The table lists the volume per atom, degree of spin polarisation near the Fermi level and maximum atomic spin moment of 7 crystals of space group Fm-3m that contain fluorine, calculated with PBE in GPAW.

```
crystal,volume per atom (Å³),degree of spin polarisation (%),max. spin moment of an atom (μB)
Cs2CuF6,21.1,100.0,0.482
TiTl3F6,20.2,78.1,0.483
Cs2TiAgF6,18.6,97.0,0.803
Rb2TiAgF6,17.6,97.9,0.805
ZrCrF6,17.4,100.0,3.491
VMoCl2F6,13.6,98.8,2.196
VCrCl2F6,12.9,99.9,3.020
```

Cs2CuF6 shows the largest volume per atom in the table (21.1 Å³). The smallest volume per atom belongs to VCrCl2F6 (12.9 Å³). The volume per atom mostly decreases as the maximum atomic spin moment increases, with some exceptions. One exception is ZrCrF6 compared with VMoCl2F6. Its maximum atomic spin moment of 3.491 μB exceeds the 2.196 μB of VMoCl2F6, while its volume per atom of 17.4 Å³ is larger than the 13.6 Å³ of VMoCl2F6.